Calculated elastic constant C33, Debye temperature and volume per atom of crystals that contain nitrogen

This table gives the elastic constant C33, Debye temperature and volume per atom of 14 crystals that contain nitrogen. All values were calculated with PET-OMat-S using UPET 0.3.1.

| crystal | structure | C33 (GPa) | elastic Debye temperature (K) | volume per atom (Å³) |
|---|---|---|---|---|
| Zr3HfN4 | R-3m | 371.1 | 559 | 12.016 |
| Ti3NbN4 | R-3m | 420.3 | 733 | 9.961 |
| Hf4GaN3 | P6_3/mmc | 311.8 | 424 | 13.630 |
| FeCoN2 | P-4m2 | 306.4 | 444 | 9.512 |
| Zr2Hf3N5 | I4/mmm | 506.0 | 503 | 11.845 |
| Ce2AsN | R-3m | 156.7 | 310 | 20.658 |
| Cr2W3MoN6 | R3 | 791.5 | 665 | 9.543 |
| NbN | I4_1md | 585.5 | 746 | 11.123 |
| ZrHfVN3 | P3m1 | 384.5 | 565 | 10.964 |
| TaSN | P4/nmm | 366.8 | 418 | 12.932 |
| V3Mo2N5 | R-3m | 368.8 | 579 | 9.334 |
| Sc5GaN6 | P-6m2 | 295.6 | 593 | 13.276 |
| Ti4WCN4 | P3m1 | 669.7 | 695 | 10.086 |
| HfCrCN | R3m | 379.7 | 561 | 10.623 |

The lowest elastic constant C33 in this set is that of Ce2AsN (156.7 GPa), and the highest is that of Cr2W3MoN6 (791.5 GPa). In general, the elastic constant C33 is higher where the Debye temperature is higher, though not in every case. For Sc5GaN6 and Zr2Hf3N5, the trend is reversed: Sc5GaN6 has the higher Debye temperature of the two (593 K and 503 K), but the elastic constant C33 of Sc5GaN6 (295.6 GPa) is lower than that of Zr2Hf3N5 (506.0 GPa).